Below are the calculated density of states near the Fermi level and substitution energy of 9 point defects in crystals that contain palladium. All values were obtained with PBEsol in the unnamed plane-wave code.

```
crystal   crystal structure                                                               defect  DOS within 0.4 eV of the Fermi level (states/eV per atom)  substitution energy (eV)
CePd2Si2             I4/mmm  Al-doped, −1.6% biaxial strain in the (001) plane, cell of 25 atoms                                                       1.60                      0.67
Pd                      fcc                                           As-doped, cell of 27 atoms                                                       1.52                     -1.27
Fe6PdPt              P4/mmm                                           Ni-doped, cell of 32 atoms                                                       1.09                     -0.42
InPd3                I4/mmm                                           Cd-doped, cell of 32 atoms                                                       0.63                      0.78
PdSe2                  Pa-3                                           Ni-doped, cell of 24 atoms                                                       0.58                      0.03
TiPd3              P6_3/mmc                                           Nb-doped, cell of 48 atoms                                                       0.53                      1.01
AlPd              CsCl type                                           Au-doped, cell of 32 atoms                                                       0.33                      1.04
NiPdSi                 Amm2                                           Ge-doped, cell of 27 atoms                                                       0.27                      0.81
Pd2Si                 P-62m                                           As-doped, cell of 27 atoms                                                       0.20                      0.82
```

Of the crystals listed, Al-doped CePd2Si2 has the highest density of states near the Fermi level (1.60 states/eV per atom) and As-doped Pd2Si the lowest density of states near the Fermi level (0.20 states/eV per atom). The substitution energy is mostly lower where the density of states near the Fermi level is higher, though not in every case. The tendency does not hold for Al-doped CePd2Si2 and Ni-doped Fe6PdPt. Although Al-doped CePd2Si2 has the higher density of states near the Fermi level, 1.60 states/eV per atom compared with 1.09 states/eV per atom, its substitution energy of 0.67 eV is higher than the -0.42 eV of Ni-doped Fe6PdPt.

Defect energies are for neutral defects, with atoms exchanged with the pure elements.